**Table of change in volume per atom and distance to the site's neighbours for point defects in crystals that contain platinum**

For each of 11 point defects in crystals that contain platinum, the table gives change in volume per atom and distance to the site's neighbours. The values come from calculations with PET-OMat-S, carried out in UPET.

```
crystal      crystal structure                                              defect  change in volume (%)  mean distance to neighbours (Å)
K2PtBr4                 P4/mmm     25% Se, +2.4% biaxial strain in the (001) plane                 -2.76                            2.361
CdPt3               Cu3Au type                          Ga-doped, cell of 32 atoms                 -0.87                            2.799
Al2CuPt                 P4/mmm                                              25% Ir                 -0.71                            2.703
ZrPtSn            half-Heusler                          Ga-doped, cell of 48 atoms                 -0.49                            2.738
NbAl3Pt2                Pmc2_1                                            12.5% Pd                  0.25                            2.766
Zr2TiPtSi4                  Pm                                              25% Zn                  0.44                            2.680
PdPtSi            half-Heusler                          Al-doped, cell of 24 atoms                  0.49                            2.526
PtS                   P4_2/mmc  6.25% As, −0.75% biaxial strain in the (001) plane                  0.77                            2.380
FeNi2Pt                   Cmmm                                            6.25% Pd                  1.26                            2.658
Pt3IrSi3Ge                  Pm                                            16.7% Ga                  1.55                            2.730
Ni3PtSi2Ge2               Amm2                          Zn-doped, cell of 32 atoms                  1.75                            2.690
```

K2PtBr4 with 25% Se has the smallest change in volume per atom in the table, at -2.76 %. The largest change in volume per atom, 1.75 %, is found for Zn-doped Ni3PtSi2Ge2. In this set, the change in volume per atom shows no clear dependence on the distance to the site's neighbours.